Here are 16 crystals of space group I4/mmm together with their density of states near the Fermi level and Fermi velocity. These values are calculated, not measured: the method is r2SCAN, and the program is VASP. The mean atomic mass needs no calculation of the electronic structure. The formula is enough to give it.

| crystal | mean atomic mass (u) | DOS within 0.2 eV of the Fermi level (states/eV per atom) | mean Fermi velocity (×10⁵ m/s) |
|---|---|---|---|
| Li3In | 33.9 | 0.358 | 7.359 |
| TiSi2 | 34.7 | 0.674 | 4.944 |
| ZrSi2 | 49.1 | 0.712 | 5.139 |
| CaGe2 | 61.8 | 0.447 | 5.894 |
| TiGa3 | 64.3 | 0.333 | 5.989 |
| HfF2 | 72.2 | 0.515 | 3.803 |
| Zn3In | 77.7 | 0.283 | 15.968 |
| HfSi2 | 78.2 | 0.575 | 6.175 |
| TaAl2Pt | 107.5 | 0.531 | 3.784 |
| In2Pd | 112.0 | 0.232 | 11.872 |
| In3Sn | 115.8 | 0.417 | 12.397 |
| ScAu2 | 146.3 | 0.340 | 6.058 |
| LiAu3 | 149.5 | 0.220 | 11.421 |
| PdPt2 | 165.5 | 1.826 | 3.432 |
| AgAu3 | 174.7 | 0.262 | 12.841 |
| HfPt2 | 189.6 | 0.504 | 4.530 |

Here the two properties run against each other: where the Fermi velocity is higher, the density of states near the Fermi level is usually lower. An exception appears with ZrSi2 and HfF2. Although ZrSi2 has the higher Fermi velocity (5.139 ×10⁵ m/s against 3.803 ×10⁵ m/s), its density of states near the Fermi level of 0.712 states/eV per atom is higher than the 0.515 states/eV per atom of HfF2. Here is one more exception to the tendency. Compare Zn3In (Fermi velocity: 15.968 ×10⁵ m/s, density of states near the Fermi level: 0.283 states/eV per atom) with LiAu3 (Fermi velocity: 11.421 ×10⁵ m/s, density of states near the Fermi level: 0.220 states/eV per atom). Of the two, Zn3In has the higher Fermi velocity, but its density of states near the Fermi level is higher. Of all the crystals listed, Zn3In has the highest Fermi velocity, 15.968 ×10⁵ m/s, while PdPt2 has the lowest, 3.432 ×10⁵ m/s. The mean Fermi velocity is 11.899 ×10⁵ m/s for the 4 crystals that contain indium and 6.167 ×10⁵ m/s for those that do not. In the sequence TiSi2 4.944 ×10⁵ m/s, ZrSi2 5.139 ×10⁵ m/s, HfSi2 6.175 ×10⁵ m/s, only one element is replaced by the next one down its group, and each step raises the Fermi velocity.